**Electron affinity, ionisation energy and minimum direct gap in a set of films that contain nitrogen**

Here we have 13 films that contain nitrogen, and for each of them the electron affinity, ionisation energy and minimum direct gap as calculated with PBE+D3. The calculations were run in CP2K 2026.2. The geometry of each crystal comes from an earlier relaxation with PBEsol.

```
crystal          crystal structure                    film  electron affinity (eV)  ionisation energy (eV)  minimum direct gap (eV)
MgSiN2(100)                 Pna2_1                   5.3 Å                   2.492                    4.92                    2.461
Al5GaN6(10-10)                P31m                  14.1 Å                   2.900                    5.88                    2.977
AlN(10-10)                wurtzite                   8.1 Å                   3.065                    5.63                    2.635
Al2GaN3(11-20)                P3m1                   7.8 Å                   3.433                    5.51                    2.109
GaAlN2(010)                     Cm                   7.9 Å                   3.454                    5.73                    2.277
Al2PN(11-20)                   R3m                   6.9 Å                   3.914                    5.30                    1.397
Si6As2N4O3(010)                  –  8 Å, As at the surface                   4.036                    4.81                    0.807
InAlN2(010)                 Pna2_1                  13.3 Å                   4.196                    5.58                    1.387
Cd2Ge2As3N(110)                  –   8 Å, N at the surface                   4.249                    4.81                    0.694
Al2GaIn3N6(010)                 Cm                  14.9 Å                   4.342                    5.11                    0.853
AlB2PN2(100)                  Imm2                   5.1 Å                   4.542                    5.17                    0.876
Mg2SiSnN4(100)                 I-4                  11.8 Å                   5.112                    5.33                    0.256
Ge3N4(0001)                 P6_3/m                   4.6 Å                   5.696                    6.11                    0.429
```

The largest minimum direct gap in the table belongs to Al5GaN6(10-10), at 2.977 eV, and the smallest to Mg2SiSnN4(100), at 0.256 eV. If we compare the minimum direct gap with the electron affinity, the one generally rises as the other falls, though not in every case. One exception is AlB2PN2(100) compared with Si6As2N4O3(010). Although the minimum direct gap of AlB2PN2(100) is larger, at 0.876 eV against 0.807 eV, its electron affinity of 4.542 eV is larger than the 4.036 eV of Si6As2N4O3(010). Grouping by whether they contain aluminium, we find a mean minimum direct gap of 1.814 eV for the 8 that do and 0.929 eV for those that do not.